# Calculated mean nearest-neighbour distance, maximum zone-centre phonon frequency without LO shift and band gap for crystals of space group Pm

Here we collect 10 crystals of space group Pm and list their mean nearest-neighbour distance, maximum zone-centre phonon frequency without LO shift and band gap. All values were calculated with PBEsol, using the unnamed code.

```
crystal      mean nearest-neighbour distance (Å)  max. phonon at Γ, no LO shift (cm⁻¹)  band gap (eV)
Hf2Ti5IrSi8                                2.491                                 454.1          0.000
PdPt3TeO3                                  2.114                                 587.2          0.000
CuAg2Sn                                    2.798                                 179.0          0.000
Al2In2BiAs3                                2.533                                 347.7          0.000
ZrHfTi2Si4                                 2.522                                 437.2          0.000
Zn3HgS4                                    2.341                                 339.6          1.090
TaSbO5                                     1.920                                 869.9          1.331
Si4GePbN8                                  1.771                                 982.9          1.523
Al5In3N8                                   1.937                                 773.3          1.594
ZrTi2Pb3O9                                 2.019                                 809.1          2.030
```

Compare band gap and mean nearest-neighbour distance and you find that the larger the band gap, the smaller the mean nearest-neighbour distance, in most but not all cases. ZrTi2Pb3O9 and TaSbO5 run against this: ZrTi2Pb3O9 has the larger band gap (2.030 eV against 1.331 eV), yet its mean nearest-neighbour distance is larger (2.019 Å against 1.920 Å).